The calculations used PBEsol as implemented in Quantum ESPRESSO. They were carried out for 7 crystals that contain zinc. The table gives the resulting elastic constant C11 and Poisson's ratio.

| crystal | structure | C11 (GPa) | Poisson's ratio |
|---|---|---|---|
| ZnGeO3 | R-3 | 358 | 0.363 |
| MgZnHgS3 | P3m1 | 95 | 0.360 |
| ZnHg2Te3 | I-4m2 | 70 | 0.341 |
| Zn2HgS3 | I-4m2 | 114 | 0.340 |
| Zn2HgS3 | P3m1 | 106 | 0.340 |
| ZnPbP2 | P-4m2 | 113 | 0.284 |
| ZnBeTeSe | R3m | 115 | 0.269 |

- A crystal's Poisson's ratio gives no clear hint of its elastic constant C11 in this set.
- Split the table into the 4 crystals that contain mercury and the others. The mean Poisson's ratio is 0.345 in the first group. It is 0.305 in the second.
- No crystal in the table exceeds the Poisson's ratio of ZnGeO3, which is 0.363. None falls below that of ZnBeTeSe, which is 0.269.
- ZnGeO3 and MgZnHgS3 have nearly the same Poisson's ratio, 0.363 and 0.360. Their elastic constants C11 differ clearly, 358 GPa against 95 GPa.